Table of gap between filled and empty levels and maximum atomic spin moment for antimony-doped crystals

This file holds gap between filled and empty levels and maximum atomic spin moment for 12 antimony-doped crystals. The values come from HSE06@PBE calculations run in GPAW. Before these calculations, all structures had been relaxed with r2SCAN.

```
crystal,crystal structure,defect,gap between filled and empty levels (eV),max. spin moment of an atom (μB)
GeCS4,I-4,"Sb-doped, cell of 30 atoms",0.703,0.11
ZnCdTe2,Cm,"Sb-doped, cell of 32 atoms",0.734,0.24
Mg2TeSe,Pmn2_1,"Sb-doped, cell of 32 atoms",0.782,0.22
Ga2HgSe4,I-4,"Sb-doped, cell of 35 atoms",0.800,0.24
SiC,Cm,"Sb-doped, cell of 32 atoms",0.850,0.10
ZnGa2S4,I-4,"Sb-doped, cell of 35 atoms",0.914,0.22
LiHS,Pmc2_1,"Sb-doped, cell of 24 atoms",1.067,0.29
Bi2S3,–,"Sb-doped, sheet, cell of 30 atoms",1.093,0.24
Ba2ZnGe2O7,P-42_1m,"Sb-doped, cell of 24 atoms",1.463,0.14
SiGeN2O,Cm,"Sb-doped, cell of 35 atoms",1.481,0.18
SiGe3O8,C2,"Sb-doped, cell of 24 atoms",1.621,0.19
Al2SiGeO7,Cm,"Sb-doped, cell of 44 atoms",1.725,0.19
```

In this table, the maximum atomic spin moment says little about the gap between filled and empty levels.